**Table of distance to the site's neighbours and change in volume per atom for point defects in crystals that contain tin**

For 17 point defects in crystals that contain tin the distance to the site's neighbours and change in volume per atom were computed with r2SCAN+rVV10, using the unnamed code, and the results are listed below.

| crystal | crystal structure | defect | mean distance to neighbours (Å) | change in volume (%) |
|---|---|---|---|---|
| SnS2 | CdI2 type | 11.1% Li | 2.6055 | -5.652 |
| SiSn6O8 | F-43m | Li-doped, cell of 30 atoms | 1.8701 | -4.217 |
| SnSe2 | CdI2 type | Ag-doped, cell of 27 atoms | 2.7955 | -2.939 |
| Ge4SnTe4S | R3m | Sb-doped, cell of 30 atoms | 2.7646 | -1.779 |
| CdAg2SnSeS3 | Cm | Co-doped, cell of 32 atoms | 2.3193 | -1.683 |
| RbSn2AsBr2 | P-6m2 | S-doped, cell of 24 atoms | 3.2004 | -1.420 |
| Ge2SnPbSe4 | Pm | 25% Cl, +2.25% biaxial strain in the (001) plane | 2.8830 | -1.220 |
| Si2Sn | P3m1 | Co-doped, cell of 48 atoms | 2.2500 | -1.207 |
| SnSb4Se7 | P-3m1 | P-doped, cell of 48 atoms | 2.8510 | -1.150 |
| BaSnO3 | cubic perovskite | Ga-doped, cell of 40 atoms | 2.0296 | -0.896 |
| SnPb3Te3Se | P4/mmm | In-doped, cell of 32 atoms | 3.1482 | -0.764 |
| ZrPtSn | half-Heusler | Ga-doped, cell of 48 atoms | 2.7120 | -0.408 |
| TiSn3S8 | R-3m | Nb-doped, cell of 48 atoms | 2.4831 | -0.210 |
| Cu2ZnSnSe4 | I-42m | Co-doped, cell of 32 atoms | 2.3957 | 0.697 |
| SnS | Pnma | Br-doped, +2.4% biaxial strain in the (100) plane, cell of 32 atoms | 3.0415 | 0.723 |
| Sr4SnO6 | R-3c | Pb-doped, cell of 44 atoms | 2.1937 | 0.910 |
| Sn | I4/mmm | 6.25% Pb | 3.3675 | 1.713 |

At the top end of the change in volume per atom column sits Sn with 6.25% Pb with 1.713 %. At the bottom end sits SnS2 with 11.1% Li with -5.652 %. Comparing the change in volume per atom with the distance to the site's neighbours across the table, no obvious trend shows up. A similar change in volume per atom does not mean a similar distance to the site's neighbours. Ge2SnPbSe4 with 25% Cl has -1.220 % and Co-doped Si2Sn has -1.207 %, yet the distances to the site's neighbours are 2.8830 Å and 2.2500 Å.